The following table gives calculated values for 14 films with (11-20) faces that contain carbon. The density of states near the Fermi level and work function were computed with PBE, and all runs were performed with SIESTA 5.4.2. Before the present calculations, PBEsol had been used to relax the crystal structures.

```
crystal	crystal structure	film	DOS within 0.2 eV of the Fermi level (states/eV per atom)	work function (eV)
Si2GeC(11-20)	P3m1	5.2 Å	0.165	4.43
Si4GeC(11-20)	P3m1	5.4 Å	0.217	4.69
TaMoCN(11-20)	P-6m2	5.4 Å	0.304	3.66
VSiC2(11-20)	R3m	6.2 Å	0.310	4.36
Zr3VW2C6(11-20)	–	9 Å, V at the surface	0.356	3.03
Si3C(11-20)	R3m	5.0 Å	0.360	4.94
MoC(11-20)	WC type	8.7 Å	0.455	3.90
TaC(11-20)	–	11 Å, C at the surface	0.599	3.69
Ta7Ge2C5(11-20)	–	11 Å, Ge at the surface	0.763	4.66
TaNbC(11-20)	P3m1	4.7 Å	0.778	3.07
NbVCN(11-20)	P3m1	7.2 Å	0.781	3.57
Ta2C(11-20)	R-3m	7.7 Å	0.821	3.42
Ti2InC(11-20)	P6_3/mmc	7.8 Å	0.837	3.02
TiTaC(11-20)	R3m	6.2 Å	0.902	2.85
```

At the upper end of the range, Si3C(11-20) reaches a work function of 4.94 eV. At the lower end stands TiTaC(11-20), with 2.85 eV. The table shows a tendency for the work function to decrease as the density of states near the Fermi level increases, though not without exceptions. Ta7Ge2C5(11-20) and TaMoCN(11-20) form an exception: the higher density of states near the Fermi level belongs to Ta7Ge2C5(11-20) (0.763 states/eV per atom, compared with 0.304 states/eV per atom), whereas its work function (4.66 eV) is larger than that of TaMoCN(11-20) (3.66 eV). Another exception concerns Si3C(11-20) and Si2GeC(11-20). With a density of states near the Fermi level of 0.360 states/eV per atom, Si3C(11-20) exceeds Si2GeC(11-20) (0.165 states/eV per atom) in this respect, but its work function (4.94 eV) is larger than that of Si2GeC(11-20) (4.43 eV). Although the density of states near the Fermi level of Ta7Ge2C5(11-20) (0.763 states/eV per atom) is close to that of TaNbC(11-20) (0.778 states/eV per atom), their work functions differ markedly, at 4.66 eV and 3.07 eV. Averaged over the 4 crystals that contain silicon, the work function is 4.61 eV. For the remaining crystals the mean is 3.49 eV.